Mean nearest-neighbour distance and formation energy across crystals that contain niobium

This covers 19 crystals that contain niobium. The mean nearest-neighbour distance and formation energy in the table were all obtained from MACE-MPA-0 calculations in MACE 0.3.16.

| crystal | mean nearest-neighbour distance (Å) | formation energy (eV/atom) |
|---|---|---|
| Nb3W5 (Im-3m) | 2.79 | -0.051 |
| NbPtIrW (Pmm2) | 2.76 | -0.426 |
| TiNbAl6 (C2/m) | 2.68 | -0.419 |
| NbSnPb2S6 (P4/mmm) | 2.63 | -0.321 |
| Nb4FeSi (P4/mcc) | 2.59 | -0.320 |
| Nb8AsP7 (C2) | 2.52 | -0.932 |
| Nb2InC (P6_3/mmc) | 2.42 | -0.463 |
| Nb2SbC (P6_3/mmc) | 2.41 | -0.463 |
| Zr2NbC3 (P-3m1) | 2.31 | -0.793 |
| Ca2NbBiO6 (P4/mmm) | 2.23 | -2.236 |
| Ta2Nb4C3N3 (P3m1) | 2.21 | -0.777 |
| ZrTaNb2N4 (Cm) | 2.21 | -1.094 |
| LaNbPb2O6 (C2/m) | 2.16 | -2.366 |
| Sr4Sc2TaNbO12 (I4/mmm) | 2.15 | -3.239 |
| KNbO3 (C2/m) | 2.13 | -2.517 |
| Ti2Nb2CN (Pm) | 2.13 | -0.876 |
| TaNbAg2O6 (C2/c) | 2.07 | -2.047 |
| HfNbNO3 (P2_1) | 2.03 | -2.679 |
| TiTa2NbO8 (P-1) | 2.02 | -2.853 |

At the top end for formation energy is Nb3W5 with -0.051 eV/atom. At the bottom is Sr4Sc2TaNbO12 with -3.239 eV/atom. Broadly, the crystals with a higher formation energy are the ones with a larger mean nearest-neighbour distance, though there are exceptions. It doesn't hold for Ti2Nb2CN and Ca2NbBiO6. With -0.876 eV/atom against -2.236 eV/atom, Ti2Nb2CN has the higher formation energy of the two, yet its mean nearest-neighbour distance (2.13 Å) is smaller than that of Ca2NbBiO6 (2.23 Å). Likewise for Nb4FeSi and NbPtIrW, the formation energy is higher for Nb4FeSi (-0.320 eV/atom, compared with -0.426 eV/atom for NbPtIrW), and still the mean nearest-neighbour distance of Nb4FeSi is smaller (2.59 Å, compared with 2.76 Å). Averaged over the 7 crystals that contain oxygen, the formation energy is -2.562 eV/atom, compared with -0.578 eV/atom for the others.